Calculated change in volume per atom and distance to the site's neighbours for molybdenum-doped crystals

This entry lists 10 molybdenum-doped crystals together with their change in volume per atom and distance to the site's neighbours, which I obtained from r2SCAN calculations in VASP.

| crystal | crystal structure | defect | change in volume (%) | mean distance to neighbours (Å) |
|---|---|---|---|---|
| TaCr2 | cubic Laves | Mo-doped, cell of 24 atoms | 1.64 | 2.51 |
| ZnS | P6_3mc | Mo-doped, cell of 36 atoms | 0.49 | 2.35 |
| HfW2 | cubic Laves | Mo-doped, cell of 24 atoms | -0.09 | 2.68 |
| BaWO4 | I4_1/a | Mo-doped, cell of 24 atoms | -0.13 | 1.78 |
| NbRh | P4/mmm | Mo-doped, cell of 32 atoms | -0.25 | 2.76 |
| Hf2TiC3 | P-3m1 | Mo-doped, cell of 24 atoms | -0.32 | 2.21 |
| SnO2 | P4_2/mnm | Mo-doped, cell of 24 atoms | -0.47 | 2.04 |
| ZrTi3N4 | Pm-3m | Mo-doped, cell of 32 atoms | -1.51 | 2.15 |
| ZrV2 | cubic Laves | Mo-doped, cell of 24 atoms | -1.75 | 3.00 |
| ZrCr2 | cubic Laves | Mo-doped, cell of 24 atoms | -1.79 | 2.93 |

The change in volume per atom and the distance to the site's neighbours appear unrelated here. The largest distance to the site's neighbours here belongs to Mo-doped ZrV2, at 3.00 Å. At the other end is Mo-doped BaWO4, with 1.78 Å.